Calculated densities for crystals that contain niobium

VASP calculations at the PBEsol level gave the densities of the 20 crystals that contain niobium listed here. No calculation enters the mean atomic mass, which follows from the formula.

| crystal | structure | mean atomic mass (u) | density (g/cm³) |
|---|---|---|---|
| NbVWS8 | Cm | 53.1 | 3.30 |
| Li2TaNbS6 | R3 | 48.0 | 4.22 |
| ScNbSi4 | F222 | 41.7 | 4.60 |
| TiNbO4 | Pmn2_1 | 34.1 | 5.15 |
| ZrNbSi4 | C2/m | 49.4 | 5.30 |
| ScNbO4 | P-4m2 | 33.6 | 5.36 |
| Nb2Se8I | I422 | 85.9 | 5.53 |
| Nb2VMoO8 | Pm | 38.4 | 5.79 |
| Ba2Nb2O7 | Cmc2_1 | 52.0 | 5.95 |
| TaNb2P3 | P3m1 | 76.6 | 6.78 |
| TiNb5Cr2C4 | Pm | 55.4 | 7.34 |
| ZrNb7N8 | Pmmm | 53.4 | 8.33 |
| Nb6WAs5C2 | P3m1 | 81.4 | 8.93 |
| Nb7Cu6 | R-3m | 79.4 | 8.99 |
| NbAl2Pt | I-4m2 | 85.5 | 9.19 |
| TaNb7N8 | P2/m | 59.0 | 9.32 |
| Nb2WMoAs4 | Pmm2 | 95.7 | 9.63 |
| NbCo3 | Cu3Au type | 67.4 | 9.74 |
| NbW2CN2 | Amm2 | 83.4 | 13.42 |
| Nb2W3 | R-3m | 147.5 | 15.00 |

Mean atomic mass and density mostly rise together here. Compare Nb2Se8I and TaNb7N8: the mean atomic mass is 85.9 u against 59.0 u, the density 5.53 g/cm³ against 9.32 g/cm³, so Nb2Se8I combines a higher mean atomic mass with a density that is lower. The volume per atom of Nb2Se8I, 25.8 Å³, exceeds that of TaNb7N8, 10.5 Å³, by enough to outweigh the heavier atoms of Nb2Se8I. This is why Nb2Se8I is the less dense of the two. The density ranges from 3.30 g/cm³ for NbVWS8 to 15.00 g/cm³ for Nb2W3. The density averages 10.06 g/cm³ over the 5 crystals that contain tungsten and 6.77 g/cm³ over all others.